Mean nearest-neighbour distance, surface energy and density of states near the Fermi level across films with (111) faces

This table brings together 10 films with (111) faces and reports their mean nearest-neighbour distance, surface energy and density of states near the Fermi level, which we compute with r2SCAN in VASP 6.6.1.

```json
[
  {"crystal": "Al2Cu(111)", "crystal structure": "antifluorite", "film": "6.6 Å", "mean nearest-neighbour distance (Å)": 2.44, "surface energy (J/m²)": 1.390, "DOS within 0.2 eV of the Fermi level (states/eV per atom)": 0.53},
  {"crystal": "TaRu3(111)", "crystal structure": "Cu3Au type", "film": "8.9 Å", "mean nearest-neighbour distance (Å)": 2.63, "surface energy (J/m²)": 2.463, "DOS within 0.2 eV of the Fermi level (states/eV per atom)": 1.00},
  {"crystal": "Ni2Si(111)", "crystal structure": "antifluorite", "film": "9.1 Å", "mean nearest-neighbour distance (Å)": 2.25, "surface energy (J/m²)": 1.549, "DOS within 0.2 eV of the Fermi level (states/eV per atom)": 0.46},
  {"crystal": "Ni(111)", "crystal structure": "fcc", "film": "8.1 Å", "mean nearest-neighbour distance (Å)": 2.44, "surface energy (J/m²)": 2.117, "DOS within 0.2 eV of the Fermi level (states/eV per atom)": 1.19},
  {"crystal": "YGa3(111)", "crystal structure": "Cu3Au type", "film": "7.3 Å", "mean nearest-neighbour distance (Å)": 2.88, "surface energy (J/m²)": 1.005, "DOS within 0.2 eV of the Fermi level (states/eV per atom)": 0.57},
  {"crystal": "HgPt3(111)", "crystal structure": "Cu3Au type", "film": "11.5 Å", "mean nearest-neighbour distance (Å)": 2.81, "surface energy (J/m²)": 1.131, "DOS within 0.2 eV of the Fermi level (states/eV per atom)": 0.96},
  {"crystal": "Cr(111)", "crystal structure": "bcc", "film": "7.3 Å", "mean nearest-neighbour distance (Å)": 2.28, "surface energy (J/m²)": 3.752, "DOS within 0.2 eV of the Fermi level (states/eV per atom)": 0.85},
  {"crystal": "Th3Y(111)", "crystal structure": "Cu3Au type", "film": "11.5 Å", "mean nearest-neighbour distance (Å)": 3.47, "surface energy (J/m²)": 1.004, "DOS within 0.2 eV of the Fermi level (states/eV per atom)": 1.25},
  {"crystal": "Ba(111)", "crystal structure": "fcc", "film": "3.6 Å", "mean nearest-neighbour distance (Å)": 4.56, "surface energy (J/m²)": 0.346, "DOS within 0.2 eV of the Fermi level (states/eV per atom)": 4.67},
  {"crystal": "Au(111)", "crystal structure": "fcc", "film": "9.5 Å", "mean nearest-neighbour distance (Å)": 2.90, "surface energy (J/m²)": 0.859, "DOS within 0.2 eV of the Fermi level (states/eV per atom)": 0.29}
]
```

A larger mean nearest-neighbour distance usually goes with a lower surface energy, although the trend is not strict. One exception involves TaRu3(111) and Ni2Si(111). Although TaRu3(111) has the larger mean nearest-neighbour distance, with 2.63 Å against 2.25 Å, its surface energy of 2.463 J/m² is higher than that of Ni2Si(111), 1.549 J/m². The mean nearest-neighbour distance ranges from 2.25 Å for Ni2Si(111) to 4.56 Å for Ba(111).